Calculated minimum optical phonon frequency and mean nearest-neighbour distance of crystals of space group I4/mmm

Calculations with SevenNet-0 in SevenNet gave minimum optical phonon frequency and mean nearest-neighbour distance for 10 crystals of space group I4/mmm. The results are listed below. The mean atomic mass is not a calculated result. It follows from the formula.

```
crystal	min. optical phonon at Γ (cm⁻¹)	mean atomic mass (u)	mean nearest-neighbour distance (Å)
NiAuSn	38.81	124.8	2.6882
YIr2Si2	93.71	105.9	2.5581
SrRu2As2	50.62	87.9	2.6307
Ru2Pb3O7	-131.84	78.0	2.1615
MnAl4Pt	-90.71	59.7	2.5169
NbAl3	122.83	43.5	2.7250
Zr2GeO6	-196.04	39.0	2.1822
TiAl8Co4	84.17	38.4	2.4899
Na3BrCl2	58.08	36.6	2.8453
Li3TaO4	-220.12	33.2	2.0203
```

Crystals with a higher minimum optical phonon frequency mostly have a larger mean nearest-neighbour distance as well. TiAl8Co4 does not follow this. Its minimum optical phonon frequency is higher than that of NiAuSn, 84.17 cm⁻¹ against 38.81 cm⁻¹. Yet its mean nearest-neighbour distance is smaller: 2.4899 Å against 2.6882 Å. YIr2Si2 and Na3BrCl2 form a further exception. YIr2Si2 has the higher minimum optical phonon frequency (93.71 cm⁻¹, with 58.08 cm⁻¹ for Na3BrCl2). Its mean nearest-neighbour distance is nevertheless smaller (2.5581 Å, with 2.8453 Å for Na3BrCl2). 3 crystals contain oxygen. Their mean minimum optical phonon frequency is −182.67 cm⁻¹. For the others it is 51.07 cm⁻¹. NbAl3 has the highest minimum optical phonon frequency in the table, 122.83 cm⁻¹. The lowest minimum optical phonon frequency belongs to Li3TaO4, with −220.12 cm⁻¹. The table gives the phonon frequencies. Imaginary frequencies are written as negative numbers. Where one occurs, the structure is not stable as given.